# Table of mean nearest-neighbour distance and density of states near the Fermi level for crystals of space group P4/nmm

Using LDA as implemented in SIESTA, the mean nearest-neighbour distance and density of states near the Fermi level of 10 crystals of space group P4/nmm were calculated. The results are shown below. The mean atomic mass is not a result of the calculations but follows directly from the formula.

\begin{tabular}{lrrr}
\hline
crystal & mean nearest-neighbour distance (Å) & mean atomic mass (u) & DOS within 0.2 eV of the Fermi level (states/eV per atom) \\
\hline
HfAu & 2.7990 & 187.73 & 0.47 \\
FeS & 2.1408 & 43.95 & 0.53 \\
CuSnO2 & 2.0041 & 53.56 & 0.39 \\
BaNiS2 & 2.4661 & 65.04 & 0.46 \\
TaNbN & 2.1924 & 95.95 & 0.55 \\
TiVN & 1.9667 & 37.61 & 0.45 \\
Co2Ni & 2.4152 & 58.85 & 1.12 \\
Sb2PClO & 2.5592 & 65.19 & 0.17 \\
NiRu2 & 2.5294 & 86.94 & 1.20 \\
TiVAs & 2.5208 & 57.91 & 0.66 \\
\hline
\end{tabular}

At 2.7990 Å, the mean nearest-neighbour distance of HfAu is the largest listed here. The smallest value, 1.9667 Å, is that of TiVN. Crystals with a larger mean nearest-neighbour distance mostly also have a higher mean atomic mass. Not every pair follows the pattern. For TiVAs and TaNbN, the mean nearest-neighbour distances are 2.5208 Å and 2.1924 Å, so TiVAs has the larger mean nearest-neighbour distance, yet the mean atomic masses are 57.91 u and 95.95 u, and the mean atomic mass of TiVAs is the lower one.